Below are 12 crystals of two elements. Their band gaps were computed at the optB88-vdW level with SIESTA. All crystal structures had been optimized with rev-vdW-DF2 before the calculations. Note on the mass column: it comes from the formula alone, not from the calculations.

| crystal | structure | mean atomic mass (u) | band gap (eV) |
|---|---|---|---|
| TiTe2 | P6_3/mmc | 101.0 | 0.00 |
| Sb2Se3 | Pnma | 96.1 | 0.88 |
| BN | P6_3/mmc | 12.4 | 3.49 |
| VTe2 | P6_3/mmc | 102.0 | 0.00 |
| CrCl3 | R-3 | 39.6 | 1.66 |
| NiTe2 | CdI2 type | 104.6 | 0.00 |
| BN | Fmm2 | 12.4 | 3.42 |
| WTe2 | P6_3/mmc | 146.3 | 0.83 |
| GeSe | R3m | 75.8 | 0.58 |
| PF3 | P6_3 | 22.0 | 5.73 |
| PtTe2 | CdI2 type | 150.1 | 0.00 |
| CrTe2 | P-3m1 | 102.4 | 0.00 |

A tendency appears when we sort by the band gap. As the band gap becomes larger, the mean atomic mass mostly becomes lower. An exception to the trend: WTe2 has a larger band gap than TiTe2 (0.83 eV against 0.00 eV), but a higher mean atomic mass (146.3 u against 101.0 u). We now average the band gap over two groups. For the 6 crystals that contain tellurium, the mean is 0.14 eV. For all others it is 2.63 eV.